Crystals that contain scandium compared by density and volume per atom

Using UPET with PET-OMat-S+D3(BJ), we computed the density and volume per atom of 9 crystals that contain scandium. The table summarizes the results. The mean atomic mass is not a calculated result but follows from the formula.

| crystal | structure | density (g/cm³) | mean atomic mass (u) | volume per atom (Å³) |
|---|---|---|---|---|
| YScIn2N4 | Pmm2 | 6.8 | 52 | 12.8 |
| Sc2BiSbTe2Se4 | Cm | 6.2 | 99 | 26.5 |
| Y2ScGaN4 | R3m | 5.9 | 44 | 12.3 |
| YSc2GaN4 | Cm | 5.4 | 38 | 11.7 |
| ScInO3 | P6_3/mmc | 5.3 | 42 | 13.1 |
| Sc4InN5 | I4/mmm | 5.2 | 36 | 11.5 |
| LiScTe2 | R3m | 4.0 | 77 | 31.9 |
| Sc4CdAs4S | R3m | 3.8 | 62 | 27.2 |
| Sc5AlN6 | P31m | 3.6 | 28 | 12.7 |

Broadly, a larger volume per atom goes with a higher mean atomic mass in this set. Sc5AlN6 runs against this trend: its volume per atom is larger than that of YSc2GaN4 (12.7 Å³ against 11.7 Å³), yet its mean atomic mass, at 28 u, is lower than the 38 u of YSc2GaN4. Mean volume per atom: 12.2 Å³ for the 5 crystals that contain nitrogen, 24.7 Å³ for the others. Of all entries, LiScTe2 has the largest volume per atom, at 31.9 Å³, and Sc4InN5 the smallest, at 11.5 Å³.